# Values of mean nearest-neighbour distance and maximum atomic spin moment for sheets that contain germanium

We calculated mean nearest-neighbour distance and maximum atomic spin moment for 6 sheets that contain germanium. The method was LDA and the program was GPAW 26.7.0. The results are collected in the table below.

| crystal | form | mean nearest-neighbour distance (Å) | max. spin moment of an atom (μB) |
|---|---|---|---|
| MnGe2S4 | single layer | 2.345 | 2.409 |
| MnGe2Se4 | single layer | 2.491 | 2.608 |
| Cr2SiGeTe6 | 2 layers | 2.528 | 2.737 |
| CrGeTe3 | single layer | 2.560 | 2.725 |
| Cr2GeSnTe6 | single layer | 2.630 | 2.701 |
| MnGe2Te4 | single layer | 2.680 | 2.594 |

Put the maximum atomic spin moment column next to the mean nearest-neighbour distance column and no pattern appears. In this set there is no clear link between them. For the maximum atomic spin moment, the two ends of the range are Cr2SiGeTe6 and MnGe2S4. Cr2SiGeTe6 sits at the top with 2.737 μB, and MnGe2S4 sits at the bottom with 2.409 μB. The 3 crystals that contain chromium have a mean maximum atomic spin moment of 2.721 μB. For the rest, the mean is 2.537 μB.